We calculated mean nearest-neighbour distance and density for 7 crystals of space group P6_3/mmc with CHGNet 0.3.0, using the chgnet package, and put the results in the table below.

| crystal | mean nearest-neighbour distance (Å) | density (g/cm³) |
|---|---|---|
| InCuO2 | 1.932 | 6.177 |
| TiN | 2.140 | 5.239 |
| ScN | 2.151 | 3.628 |
| Na3Sb | 3.155 | 2.607 |
| Na3As | 2.985 | 2.331 |
| Na3N | 2.502 | 2.033 |
| Na3P | 2.883 | 1.758 |

Na3Sb has the largest mean nearest-neighbour distance here, 3.155 Å. At the other end is InCuO2, with 1.932 Å. Mean nearest-neighbour distance and density mostly pull in opposite directions in this table. One exception is Na3Sb against Na3N: Na3Sb has the larger mean nearest-neighbour distance (3.155 Å versus 2.502 Å), but its density is higher, 2.607 g/cm³ versus 2.033 g/cm³.